The table below gives the surface energy relative to the bulk and H2 and ionisation energy of 14 films that contain silicon. All values were obtained from PBE calculations carried out in GPAW.

```
crystal,crystal structure,film,surface energy against bulk and H2 (J/m²),ionisation energy (eV)
SiGe4(100),C2/m,"17.4 Å, H-capped",0.425,4.492
Si2Ge(001),C2/m,"19.2 Å, H-capped",0.196,4.469
SiGe3(11-20),P3m1,"6.0 Å, H-capped",0.285,5.044
SiGe(010),Amm2,"5.9 Å, H-capped",0.229,4.684
Si2Sn(100),I-4m2,"8.3 Å, H-capped",0.194,4.529
SiC(11-20),wurtzite,"9.3 Å, H-capped",-0.045,5.077
SiGe3Sn2(010),Cm,"6.4 Å, H-capped",0.341,4.742
SiGe2Sn(100),C2/m,"13.7 Å, H-capped",0.269,4.335
SiGeSn(010),Cm,"6.3 Å, H-capped",0.286,4.770
Si3Ge(100),P2/m,"12.8 Å, H-capped",0.189,4.682
Si3Sn(10-10),P-3m1,"14.0 Å, H-capped",0.067,4.178
SiGe5(010),Imm2,"12.1 Å, H-capped",0.355,4.433
SiSn(100),Pmma,"6.4 Å, H-capped",0.244,4.067
Si2GeSn(11-20),P3m1,"4.1 Å, H-capped",0.207,5.457
```

The data show no consistent trend linking the surface energy relative to the bulk and H2 to the ionisation energy. Crystals that contain germanium, of which there are 10, show a mean surface energy relative to the bulk and H2 of 0.278 J/m², against 0.115 J/m² for the rest of the table.